Results: band gaps of crystals of space group I-4m2 that contain tin

For 6 crystals of space group I-4m2 that contain tin, the band gaps were computed with LAK using VASP, and the results are collected in the following table. All structures were relaxed beforehand with PBE, and these geometries were kept for the present calculations. The mean atomic mass listed for each crystal is fixed by its formula rather than computed.

| crystal | band gap (eV) | mean atomic mass (u) |
|---|---|---|
| SnBiSbS4 | 0.00 | 82.53 |
| YSnSbS4 | 0.00 | 65.37 |
| Si2Sn | 0.74 | 58.29 |
| Si9Sn | 0.82 | 37.15 |
| Si4SnC5 | 1.87 | 29.11 |
| HfSi2SnO8 | 3.64 | 40.11 |

The band gaps roughly run against the mean atomic masses, with the smaller band gaps found mostly among the crystals of higher mean atomic mass. Compare HfSi2SnO8 and Si9Sn: the mean atomic mass is higher for HfSi2SnO8 (40.11 u against 37.15 u), whereas the band gap of HfSi2SnO8 is larger (3.64 eV against 0.82 eV). This does not follow the tendency.